# Results for crystals that contain silver: formation energy and mean nearest-neighbour distance

This table gives the formation energy and mean nearest-neighbour distance of 14 crystals that contain silver. The values are results of calculations with LDA in VASP. The mean atomic mass depends only on the formula. It is therefore not an outcome of the calculations.

| crystal | structure | formation energy (eV/atom) | mean atomic mass (u) | mean nearest-neighbour distance (Å) |
|---|---|---|---|---|
| NaCuAgF4 | Pc | -1.8415 | 39 | 1.995 |
| TaNbAg2O6 | R-3 | -2.2370 | 59 | 2.043 |
| AgSe | Cccm | 0.0304 | 93 | 2.532 |
| In2AgAu2 | P3m1 | 0.0396 | 146 | 2.898 |
| Ag3Ru7 | P-6m2 | 0.0968 | 103 | 2.616 |
| AgAuSn2 | Imm2 | -0.1226 | 136 | 2.765 |
| NaAg2BiS4 | I-42m | -0.2890 | 72 | 2.494 |
| CrAg3BrO4 | P4/nmm | -1.0830 | 58 | 2.009 |
| RbAgF3 | cubic perovskite | -2.0625 | 50 | 2.304 |
| Mg2AgRh | Heusler | -0.3740 | 65 | 2.712 |
| Ag3Sb | Pmm2 | 0.0844 | 111 | 2.864 |
| MgAg | R-3m | -0.1280 | 66 | 2.839 |
| In4Ag3 | I4/mmm | 0.0026 | 112 | 2.960 |
| Zn2AlAgO4 | I-42m | -1.8973 | 41 | 1.875 |

At the top of the range lies In4Ag3, with a mean nearest-neighbour distance of 2.960 Å. At the bottom lies Zn2AlAgO4, with 1.875 Å. The mean atomic mass and the mean nearest-neighbour distance tend to rise together. Where the mean atomic mass is higher, the mean nearest-neighbour distance is mostly larger too. Ag3Ru7 is an exception. Its mean atomic mass is higher than that of MgAg (103 u against 66 u). Yet its mean nearest-neighbour distance, 2.616 Å, is smaller than that of MgAg, 2.839 Å.